The table below lists the maximum gap near the Fermi level, distance to the site's neighbours and maximum atomic spin moment of 17 point defects in crystals that contain oxygen, calculated with PBEsol in the unnamed plane-wave code.

<table>
<tr><th>crystal</th><th>crystal structure</th><th>defect</th><th>max. gap near the Fermi level (eV)</th><th>mean distance to neighbours (Å)</th><th>max. spin moment of an atom (μB)</th></tr>
<tr><td>Al2O3</td><td>R-3c</td><td>Nb-doped, cell of 70 atoms</td><td>4.3</td><td>2.09</td><td>1.058</td></tr>
<tr><td>ScTaO4</td><td>P2/c</td><td>25% Hf</td><td>4.1</td><td>2.08</td><td>0.120</td></tr>
<tr><td>SiO2</td><td>I-42d</td><td>12.5% Bi</td><td>3.9</td><td>2.09</td><td>0.156</td></tr>
<tr><td>LuYTa2O8</td><td>C2</td><td>6.25% N</td><td>3.0</td><td>1.98</td><td>0.491</td></tr>
<tr><td>HfTiO4</td><td>P2_1/m</td><td>N-doped, cell of 24 atoms</td><td>2.6</td><td>2.12</td><td>0.535</td></tr>
<tr><td>In2SiGeO7</td><td>Cm</td><td>Al-doped, cell of 44 atoms</td><td>2.2</td><td>1.78</td><td>0.326</td></tr>
<tr><td>In2Si2O7</td><td>C2/m</td><td>Ge-doped, cell of 33 atoms</td><td>2.0</td><td>2.10</td><td>0.239</td></tr>
<tr><td>GeO2</td><td>P4_12_12</td><td>F-doped, cell of 24 atoms</td><td>1.9</td><td>2.14</td><td>0.131</td></tr>
<tr><td>TiZnO3</td><td>R3c</td><td>Cu-doped, cell of 40 atoms</td><td>1.6</td><td>2.09</td><td>0.591</td></tr>
<tr><td>LaCuO2</td><td>R-3m</td><td>12.5% Cd</td><td>1.5</td><td>2.11</td><td>0.136</td></tr>
<tr><td>CdHClO</td><td>P6_3mc</td><td>P-doped, cell of 32 atoms</td><td>1.4</td><td>1.42</td><td>0.064</td></tr>
<tr><td>PbSb2S3O3</td><td>Cm</td><td>Sn-doped, cell of 27 atoms</td><td>1.3</td><td>2.09</td><td>0.261</td></tr>
<tr><td>Zr3GeO8</td><td>Cmmm</td><td>N-doped, cell of 24 atoms</td><td>1.2</td><td>2.11</td><td>0.570</td></tr>
<tr><td>TiO2</td><td>Imma</td><td>12.5% N, +3% biaxial strain in the (100) plane</td><td>0.9</td><td>2.00</td><td>0.513</td></tr>
<tr><td>MgZnO2</td><td>P3m1</td><td>Cu-doped, cell of 32 atoms</td><td>0.8</td><td>1.98</td><td>0.557</td></tr>
<tr><td>Ta2NiO6</td><td>P4_2/mnm</td><td>Cu-doped, cell of 36 atoms</td><td>0.4</td><td>2.09</td><td>1.565</td></tr>
<tr><td>GeNi2O4</td><td>spinel</td><td>Sb-doped, cell of 28 atoms</td><td>0.2</td><td>2.24</td><td>1.536</td></tr>
</table>

The values of maximum atomic spin moment show no clear dependence on distance to the site's neighbours here. The maximum atomic spin moment of Ge-doped In2Si2O7 (0.239 μB) and that of Cu-doped Ta2NiO6 (1.565 μB) differ clearly, even though their distance to the site's neighbours is almost the same (2.10 Å and 2.09 Å). The largest distance to the site's neighbours in the table is found for Sb-doped GeNi2O4 (2.24 Å), and the smallest distance to the site's neighbours for P-doped CdHClO (1.42 Å).